### Crystals of space group Pm-3m: mean nearest-neighbour distance, bulk modulus, density of states near the Fermi level and Fermi velocity

Listed here are 6 crystals of space group Pm-3m together with their mean nearest-neighbour distance, bulk modulus, density of states near the Fermi level and Fermi velocity, each calculated with LDA in CP2K.

```
crystal  mean nearest-neighbour distance (Å)  bulk modulus (GPa)  DOS within 0.2 eV of the Fermi level (states/eV per atom)  mean Fermi velocity (×10⁵ m/s)
Bi                                      3.20                  55                                                       0.53                            17.5
Te                                      3.15                  59                                                       0.54                            16.3
Sn                                      3.00                  57                                                       0.53                            13.8
Se                                      2.77                  87                                                       0.47                            16.6
Ge                                      2.64                  81                                                       0.45                            14.6
Si                                      2.50                 109                                                       0.42                            13.4
```

In most cases, a crystal with a larger mean nearest-neighbour distance also has a higher density of states near the Fermi level. Comparing Bi with Te gives a counterexample. The mean nearest-neighbour distance is larger for Bi (3.20 Å against 3.15 Å), while the density of states near the Fermi level is lower (0.53 states/eV per atom against 0.54 states/eV per atom). Of the crystals in the table, Bi has the largest mean nearest-neighbour distance (3.20 Å) and Si the smallest (2.50 Å).